## Calculated maximum shift of a host atom and outward shift of the neighbours for tin vacancies

The table lists 11 tin vacancies with their maximum shift of a host atom and outward shift of the neighbours. I calculated all values with PET-MAD-S 1.6 in UPET.

```
crystal    crystal structure                                       defect  max. shift of a host atom (Å)  mean outward shift of neighbours (Å)
SnSe               rock salt                 Sn vacancy, cell of 31 atoms                            0.1                                 0.042
Pt3Sn4                  R-3m   Sn vacancy (7-fold site), cell of 27 atoms                            0.3                                -0.048
ZnAg6Sn                 Pmm2                 Sn vacancy, cell of 31 atoms                            0.1                                -0.066
Ta6InSn                 Pm-3                 Sn vacancy, cell of 31 atoms                            0.1                                -0.068
Mg2Sn2As3                R3m   Sn vacancy (3-fold site), cell of 27 atoms                            1.3                                -0.154
LiScSn          half-Heusler                 Sn vacancy, cell of 23 atoms                            0.3                                -0.275
Si2Sn                   Imm2                 Sn vacancy, cell of 29 atoms                            0.6                                -0.414
Si5Ge7Sn2               Imm2                 Sn vacancy, cell of 27 atoms                            0.7                                -0.459
Si4GeSn3               P-43m                 Sn vacancy, cell of 31 atoms                            0.5                                -0.472
Ge5Sn3                  P3m1  Sn vacancy (next to 4 Sn), cell of 31 atoms                            0.5                                -0.504
SiSn                    Imm2   Sn vacancy (site 1 of 3), cell of 29 atoms                            2.6                                -0.798
```

For the 4 entries that contain silicon, the mean maximum shift of a host atom comes to 1.1 Å. For the others it is 0.4 Å. On the whole, a larger outward shift of the neighbours mostly comes with a smaller maximum shift of a host atom here. Compare the Sn vacancy in Mg2Sn2As3 with the Sn vacancy in Si4GeSn3: the Sn vacancy in Mg2Sn2As3 has the larger outward shift of the neighbours (-0.154 Å versus -0.472 Å), but a maximum shift of a host atom (1.3 Å) that is larger than that of the Sn vacancy in Si4GeSn3 (0.5 Å). The tendency also fails for the Sn vacancy in Pt3Sn4 and the Sn vacancy in Ta6InSn. I get -0.048 Å and -0.068 Å for the outward shift of the neighbours, so the Sn vacancy in Pt3Sn4 has the larger outward shift of the neighbours, but I get 0.3 Å and 0.1 Å for the maximum shift of a host atom, so its maximum shift of a host atom is larger.